## Crystals that contain nitrogen: effective electron mass and minimum direct gap

We calculated the effective electron mass and minimum direct gap of 9 crystals that contain nitrogen with TASK, using VASP. The results are listed below. All structures had been relaxed beforehand with HSE06.

| crystal | electron mass (mₑ) | minimum direct gap (eV) |
|---|---|---|
| ScAlIn2N4 (Cmmm) | 0.194 | 2.1 |
| YAlIn2N4 (Cmmm) | 0.156 | 1.4 |
| AlBN2 (R3m) | 0.400 | 5.2 |
| Si3Sn3N8 (C2) | 0.308 | 2.7 |
| GaBN2 (R3m) | 0.414 | 4.4 |
| Si2N2O (Cmc2_1) | 0.468 | 7.4 |
| Si3Ge3N8 (C2) | 0.417 | 4.5 |
| ScBN2 (R3m) | 1.357 | 3.6 |
| InBN2 (R3m) | 0.217 | 1.6 |

Crystals with a larger minimum direct gap mostly have a larger effective electron mass as well. AlBN2 and ScBN2 run counter to this tendency. The minimum direct gap of AlBN2 (5.2 eV) exceeds that of ScBN2 (3.6 eV), whereas the effective electron mass of AlBN2 (0.400 mₑ) is smaller than that of ScBN2 (1.357 mₑ). The series AlBN2 0.400 mₑ, GaBN2 0.414 mₑ, InBN2 0.217 mₑ changes only one element down a group. The effective electron mass rises at some steps and falls at others.